Below are the band gaps of 8 crystals of four elements. They come from SCAN calculations in VASP. We used structures relaxed with r2SCAN. Unlike the other columns, the mean atomic mass needs no calculation. The formula gives it.

\begin{tabular}{lrrr}
\hline
crystal & structure & band gap (eV) & mean atomic mass (u) \\
\hline
YHf2TaO8 & I-4 & 4.297 & 62.9 \\
BaSrZr2O6 & Cmmm & 3.710 & 50.3 \\
SiGeSn2O8 & P2\_1 & 2.132 & 38.8 \\
TiIr2WO8 & Cmm2 & 0.734 & 62.0 \\
TaNb3Si2C6 & P3m1 & 0.000 & 49.0 \\
Cd2Hg3Te4Se & C2 & 0.000 & 141.6 \\
CuPbPF & P4/mmm & 0.000 & 80.2 \\
NiPdRu2Si8 & P2/m & 0.000 & 49.3 \\
\hline
\end{tabular}

With similar mean atomic masses of 62.9 u and 62.0 u, YHf2TaO8 and TiIr2WO8 still differ in band gap, at 4.297 eV and 0.734 eV. Mean atomic mass and band gap vary without a clear pattern across the table. On average, the band gap is 2.718 eV for the 4 crystals that contain oxygen. For the rest, it is 0.000 eV.